## Calculated values for crystals of space group P3m1, net spin moments per atom

Using rSCAN in VASP, we computed the net spin moments per atom of 8 crystals of space group P3m1. The table summarizes what came out. Structural relaxation was done separately, with PBEsol, ahead of the calculations reported here. Unlike the other columns, the mean atomic mass needs no calculation, since the formula alone determines it.

```
crystal      net moment per atom (μB)  mean atomic mass (u)
TiCrN2                          0.584                  32.0
MnZnO2                          1.249                  38.1
LaCeO3                          0.200                  65.4
Co7Cu2Ag3                       1.070                  71.9
CeLuO3                          0.200                  72.6
MgMnTe2                         1.250                  83.6
SrEuAgAuAs2                     1.164                 115.7
CoIrRu                          0.000                 117.4
```

There is no clear connection here between net spin moment per atom and mean atomic mass. Of the crystals listed, MgMnTe2 has the largest net spin moment per atom (1.250 μB) and CoIrRu has the smallest net spin moment per atom (0.000 μB).